## Ionisation energy and minimum direct gap of films with (11-20) faces

This entry collects the ionisation energy and minimum direct gap of 18 films with (11-20) faces. All values come from SCAN calculations run in VASP 6.6.1. Before these calculations, each structure was relaxed with PBEsol.

| crystal | crystal structure | film | ionisation energy (eV) | minimum direct gap (eV) |
|---|---|---|---|---|
| MgGeN2(11-20) | P3m1 | 11.2 Å | 4.956 | 0.93 |
| LiInAsCl(11-20) | R3m | 6.3 Å | 5.250 | 1.33 |
| Ga2CuAgO4(11-20) | P-6m2 | 4.5 Å | 4.749 | 0.59 |
| CdSiN2(11-20) | R3m | 9.4 Å | 5.148 | 0.59 |
| B2PN(11-20) | P3m1 | 8.6 Å | 4.840 | 1.18 |
| Ga5In3Sb2N10(11-20) | – | 8 Å, Sb at the surface | 5.212 | 1.58 |
| BeO(11-20) | wurtzite | 5.4 Å | 7.713 | 6.61 |
| GaAlSb2(11-20) | R3m | 8.7 Å | 4.851 | 1.12 |
| Al2SbAs(11-20) | R3m | 12.6 Å | 5.166 | 1.41 |
| CdHgSeS(11-20) | R3m | 8.5 Å | 5.844 | 1.29 |
| GeTe(11-20) | R3m | 8.3 Å | 4.706 | 0.70 |
| CdTe(11-20) | wurtzite | 13.8 Å | 5.531 | 1.69 |
| Al2SbP(11-20) | R3m | 4.1 Å | 5.765 | 2.15 |
| AlGaIn2N4(11-20) | R3m | 8.3 Å | 5.368 | 0.88 |
| GeSn2Te2Se(11-20) | P3m1 | 8.5 Å | 4.684 | 0.77 |
| Na4H2ICl(11-20) | – | 7 Å, I at the surface | 5.546 | 4.01 |
| Al2GaInP4(11-20) | P3m1 | 7.8 Å | 5.874 | 2.12 |
| AlGa3AsP3(11-20) | R3m | 3.9 Å | 5.814 | 2.29 |

As a rule, though with exceptions, a crystal whose ionisation energy is higher also has a larger minimum direct gap. Compare CdHgSeS(11-20) with CdTe(11-20). The former has the higher ionisation energy, 5.844 eV against 5.531 eV, but its minimum direct gap is smaller, 1.29 eV against 1.69 eV.